For 15 crystals that contain silicon the table gives maximum zone-centre phonon frequency without LO shift and mean nearest-neighbour distance. The numbers were calculated with PBEsol, run in VASP 6.6.1.

| crystal | structure | max. phonon at Γ, no LO shift (cm⁻¹) | mean nearest-neighbour distance (Å) |
|---|---|---|---|
| NiSi | Pnma | 410.0 | 2.2645 |
| Si3Sn | R3m | 464.7 | 2.4110 |
| Ni5Si3 | Cmmm | 454.0 | 2.3433 |
| TiSi4GeN8 | F-43m | 950.9 | 1.8871 |
| SiGe3O8 | R-3 | 737.1 | 1.8479 |
| WSiGe2 | P-4m2 | 320.7 | 2.4150 |
| FeNiSi2 | Pmn2_1 | 497.0 | 2.2627 |
| Si5Ge | Imm2 | 499.4 | 2.3582 |
| SnSiO4 | P321 | 1159.5 | 1.7486 |
| SrSi2 | CdI2 type | 414.8 | 2.6495 |
| SiPb3O | Pm-3m | 167.4 | 2.6539 |
| WSiC2 | P-4m2 | 720.2 | 1.9400 |
| Si3GeC4 | Pmm2 | 848.4 | 1.8943 |
| WMoSi4 | P2 | 451.3 | 2.5549 |
| Sr2Si | Pnma | 230.6 | 3.1669 |

The largest mean nearest-neighbour distance belongs to Sr2Si, at 3.1669 Å, and the smallest mean nearest-neighbour distance to SnSiO4, at 1.7486 Å. Crystals with a larger mean nearest-neighbour distance tend to have a lower maximum zone-centre phonon frequency without LO shift, though not in every case. Compare Si3Sn and NiSi. The mean nearest-neighbour distance of Si3Sn is larger (2.4110 Å against 2.2645 Å), but its maximum zone-centre phonon frequency without LO shift is higher (464.7 cm⁻¹ against 410.0 cm⁻¹). SrSi2 and WSiGe2 likewise go against the tendency. Although SrSi2 has a larger mean nearest-neighbour distance than WSiGe2 (2.6495 Å and 2.4150 Å), the maximum zone-centre phonon frequency without LO shift of SrSi2 is higher (414.8 cm⁻¹ and 320.7 cm⁻¹).